The table below gives the minimum optical phonon frequency and isotopically pure lattice thermal conductivity at 300 K of 8 crystals of space group P-4m2, as calculated with PET-MAD-S 1.6 in UPET.

```
crystal,min. optical phonon at Γ (cm⁻¹),"lattice thermal conductivity at 300 K, single isotopes (W/(m K))"
MgCdTe2,42.38,6
MgZnSe2,78.67,18
ZnCdO2,101.43,22
Si3Ge,138.75,94
ScInN2,166.55,63
YGaN2,178.02,31
GaBP2,186.07,104
InBN2,244.41,31
```

The isotopically pure lattice thermal conductivity at 300 K ranges from 6 W/(m K) for MgCdTe2 to 104 W/(m K) for GaBP2. Taken as a whole, the table shows a higher isotopically pure lattice thermal conductivity at 300 K for crystals whose minimum optical phonon frequency is higher. Compare InBN2 and Si3Ge: the minimum optical phonon frequency is higher for InBN2 (244.41 cm⁻¹ against 138.75 cm⁻¹), whereas the isotopically pure lattice thermal conductivity at 300 K of InBN2 is lower (31 W/(m K) against 94 W/(m K)). This does not follow the tendency.